# Calculated values of electron affinity and minimum direct gap across single layers

The table below collects the electron affinity and minimum direct gap for 11 single layers. Every value comes from a WC calculation carried out in GPAW 26.7.0. The crystal structures used here had already been relaxed with r2SCAN before these calculations were run.

| crystal | electron affinity (eV) | minimum direct gap (eV) |
|---|---|---|
| ZrHfSe4 | 5.172 | 0.5 |
| Sb2Te3 | 4.242 | 0.7 |
| Sc2Sn2S5 | 5.492 | 0.8 |
| Sb2Se3 | 4.442 | 0.9 |
| Sc2Ge2S5 | 5.138 | 0.9 |
| ZrHfS4 | 5.383 | 1.1 |
| Bi2Te3 | 4.321 | 1.1 |
| Bi2Se3 | 4.580 | 1.1 |
| Sc2Pb2S5 | 5.630 | 1.4 |
| PtSnSe2S2 | 4.712 | 1.5 |
| ZrHfO4 | 3.761 | 4.5 |

- No clear trend connects the electron affinity with the minimum direct gap here.
- Among the crystals listed, the largest minimum direct gap belongs to ZrHfO4 (4.5 eV) and the smallest minimum direct gap to ZrHfSe4 (0.5 eV).
- Averaged over the 3 crystals that contain zirconium, the minimum direct gap is 2.0 eV. For the remaining crystals the mean is 1.1 eV.